The entries of the following table give the Young's modulus, transverse speed of sound and lattice parameter a of 7 crystals of space group R3 that contain oxygen, as computed with PBE in SIESTA.

| crystal | Young's modulus (GPa) | transverse speed of sound (km/s) | a (Å) |
|---|---|---|---|
| NaLiMgC2O6 | 81.05 | 3.637 | 4.903 |
| ZrHfCd2O6 | 114.28 | 2.419 | 5.661 |
| ScIn3O6 | 163.79 | 3.178 | 5.558 |
| Li2TaNbO6 | 178.13 | 3.498 | 5.253 |
| Sc2AlInO6 | 199.64 | 4.017 | 5.303 |
| MgHf2ZnO6 | 214.65 | 3.303 | 5.338 |
| Mg2SiSnO6 | 223.14 | 4.400 | 5.131 |

In these crystals, a higher transverse speed of sound generally goes along with a smaller lattice parameter a. The trend does not hold for every pair. For Sc2AlInO6 the transverse speed of sound is 4.017 km/s, higher than the 3.637 km/s of NaLiMgC2O6, but the lattice parameter a of Sc2AlInO6 is 5.303 Å, which is larger than the 4.903 Å found for NaLiMgC2O6. The lattice parameter a ranges from 4.903 Å for NaLiMgC2O6 to 5.661 Å for ZrHfCd2O6.